This table lists the bulk modulus and band gap of 8 crystals of space group P-43m that contain platinum, as calculated with r2SCAN in the unnamed plane-wave code.

```
crystal      bulk modulus (GPa)  band gap (eV)
La4Pt4Bi3Sb                  86            0.0
Y3ScPt4Bi4                  100            0.0
YSc3Pt4Bi4                  106            0.0
Sc4Pd3PtSb4                 112            0.2
Sc4PdPt3Sb4                 120            0.5
AlGa7Pt4                    138            0.0
Ti4Ni3PtGe4                 161            0.4
Ti4NiPt3Ge4                 164            0.8
```

Close in bulk modulus (161 GPa and 164 GPa), Ti4Ni3PtGe4 and Ti4NiPt3Ge4 are clearly apart in band gap (0.4 eV and 0.8 eV). As a rule, a higher bulk modulus goes with a larger band gap in this table, though not in every case.

One exception is AlGa7Pt4: its bulk modulus is higher than that of Sc4Pd3PtSb4 (138 GPa against 112 GPa), yet its band gap is smaller (0.0 eV against 0.2 eV). Band gap averages 0.0 eV among the 3 crystals that contain bismuth and 0.4 eV among the others.